Computed maximum gap near the Fermi level, distance to the site's neighbours and change in volume per atom for point defects in crystals that contain scandium

The table lists the maximum gap near the Fermi level, distance to the site's neighbours and change in volume per atom of 13 point defects in crystals that contain scandium, all calculated with PBEsol in VASP.

```
crystal,crystal structure,defect,max. gap near the Fermi level (eV),mean distance to neighbours (Å),change in volume (%)
ScAlIn2O6,R3,12.5% Zn,2.61,2.1749,-0.8
ScAlInN3,P3m1,"Zn-doped, −1.5% biaxial strain in the (0001) plane, cell of 24 atoms",1.58,2.2597,-0.8
ScTaO4,I4_1md,"W-doped, cell of 36 atoms",2.60,1.9731,-0.3
Sc3InN4,Pmmm,"O-doped, cell of 32 atoms",0.46,2.3394,-0.2
Sc3In2N5,R-3m,"Sn-doped, cell of 30 atoms",1.13,2.2373,-0.2
ScTa2AlO8,Imm2,"Nb-doped, cell of 36 atoms",2.52,1.9933,-0.1
Y2Sc3GaN6,P3m1,"Sr-doped, cell of 48 atoms",0.26,2.4749,0.9
ScTaSiGeO8,I-4m2,"Zr-doped, cell of 48 atoms",3.84,2.2081,1.3
ScNbSi2O8,I-4m2,"Ge-doped, cell of 36 atoms",2.96,1.7307,1.3
ScAl2InO6,P-3m1,"Ge-doped, cell of 30 atoms",2.28,1.9440,2.1
YSc3In3N7,R3m,14.3% O,0.26,2.5284,3.1
Sc2AlGaN4,I-4,25% Pb,1.23,2.2984,3.9
ScInN2,R-3m,"Ge-doped, cell of 28 atoms",1.01,2.5340,6.0
```

Where the maximum gap near the Fermi level is larger, the distance to the site's neighbours is usually smaller. An exception is Zr-doped ScTaSiGeO8 against Ge-doped ScAl2InO6: Zr-doped ScTaSiGeO8 has the larger maximum gap near the Fermi level of the two (3.84 eV against 2.28 eV), yet its distance to the site's neighbours of 2.2081 Å is larger than that of Ge-doped ScAl2InO6 (1.9440 Å). Averaged over the 6 crystals that contain oxygen, the maximum gap near the Fermi level comes to 2.80 eV. For the others the mean is 0.85 eV.